Here we have calculated the volume per atom and minimum direct gap for 16 crystals that contain oxygen, using r2SCAN+D4 as the method and the unnamed code as the program, and collected the results in a table.

<table>
<tr><th>crystal</th><th>structure</th><th>volume per atom (Å³)</th><th>minimum direct gap (eV)</th></tr>
<tr><td>Ga2O3</td><td>Cmcm</td><td>9.127</td><td>2.424</td></tr>
<tr><td>H9C14NO</td><td>P2_1/c</td><td>9.262</td><td>0.634</td></tr>
<tr><td>Mg3ZnO4</td><td>Cmmm</td><td>9.326</td><td>4.298</td></tr>
<tr><td>Mg3ZnO4</td><td>P4/mmm</td><td>9.335</td><td>4.467</td></tr>
<tr><td>H8C13O</td><td>P2/c</td><td>9.397</td><td>2.735</td></tr>
<tr><td>Ga2O3</td><td>R-3</td><td>9.994</td><td>3.848</td></tr>
<tr><td>H6C14SN2OF2</td><td>P-1</td><td>11.034</td><td>0.378</td></tr>
<tr><td>H5C9SClO</td><td>P-1</td><td>11.084</td><td>1.439</td></tr>
<tr><td>Cu2SO4</td><td>Fddd</td><td>12.246</td><td>1.656</td></tr>
<tr><td>Ag2O3</td><td>Fdd2</td><td>12.310</td><td>0.891</td></tr>
<tr><td>AlInCd2O5</td><td>P6_3/mmc</td><td>12.988</td><td>0.974</td></tr>
<tr><td>LiBiO2</td><td>P4mm</td><td>14.127</td><td>2.166</td></tr>
<tr><td>AgCNO</td><td>Cmcm</td><td>14.758</td><td>2.616</td></tr>
<tr><td>KAg2AsO4</td><td>I-42m</td><td>15.061</td><td>1.540</td></tr>
<tr><td>KClO3</td><td>R3m</td><td>15.766</td><td>5.481</td></tr>
<tr><td>Sr3SiO</td><td>Pnma</td><td>25.469</td><td>0.555</td></tr>
</table>

Of all the crystals listed, KClO3 has the largest minimum direct gap (5.481 eV) and H6C14SN2OF2 the smallest (0.378 eV). For these crystals, the volume per atom varies without any clear link to the minimum direct gap.